Computed mean nearest-neighbour distance and transverse speed of sound across crystals of space group I2_12_12_1

Calculations with PET-OMat-S, carried out in UPET, give the mean nearest-neighbour distance and transverse speed of sound of the 8 crystals of space group I2_12_12_1 listed below.

| crystal | mean nearest-neighbour distance (Å) | transverse speed of sound (km/s) |
|---|---|---|
| MgSiAsP | 2.37 | 3.3 |
| GaBP2 | 2.10 | 4.6 |
| ZnSiSbAs | 2.49 | 2.7 |
| AlGaAsP | 2.42 | 3.4 |
| ZnGeSbP | 2.47 | 2.5 |
| Sr2Au3PdGe4 | 2.76 | 1.6 |
| SiSn | 2.52 | 2.7 |
| MgPbAsP | 2.61 | 1.9 |

A tendency can be seen for the transverse speed of sound to be lower in crystals whose mean nearest-neighbour distance is larger. SiSn and ZnGeSbP run against this tendency: the mean nearest-neighbour distance of SiSn is larger (2.52 Å against 2.47 Å), yet its transverse speed of sound is higher (2.7 km/s against 2.5 km/s). Sr2Au3PdGe4 has the largest mean nearest-neighbour distance in the table, 2.76 Å, and GaBP2 the smallest mean nearest-neighbour distance, 2.10 Å.